**Table of band gap, ionisation energy and electron affinity for films that contain silicon**

This memo reports band gap, ionisation energy and electron affinity for 9 films that contain silicon. All values come from HSE06@PBE calculations in GPAW 26.7.0. The crystal structures come from an earlier relaxation with PBEsol.

| crystal | crystal structure | film | band gap (eV) | ionisation energy (eV) | electron affinity (eV) |
|---|---|---|---|---|---|
| ZnSiS3(010) | Cc | 16.7 Å | 2.752 | 6.688 | 3.94 |
| ZnSiN2(11-20) | P3m1 | 9.1 Å | 2.542 | 6.148 | 3.61 |
| Si7Se2O12(0001) | – | 13 Å, Se at the surface | 3.623 | 7.173 | 3.55 |
| Si3Ge(100) | C2/m | 6.3 Å, H-capped | 1.994 | 5.185 | 3.19 |
| Si2Sn(11-20) | P3m1 | 6.2 Å, H-capped | 2.062 | 5.129 | 3.07 |
| Mg2BeSi3N6(110) | – | 10 Å, Be at the surface | 4.194 | 7.238 | 3.04 |
| SiSn(11-20) | P3m1 | 4.2 Å, H-capped | 2.613 | 5.331 | 2.72 |
| Si3Sn(11-20) | R3m | 4.0 Å, H-capped | 2.721 | 5.431 | 2.71 |
| SiO2(101) | rutile | 11.3 Å | 5.771 | 8.387 | 2.62 |

In general, where the ionisation energy is higher, the band gap is larger too. The trend fails for ZnSiN2(11-20) against SiSn(11-20): ZnSiN2(11-20) leads in ionisation energy (6.148 eV against 5.331 eV), but its band gap is smaller (2.542 eV against 2.613 eV).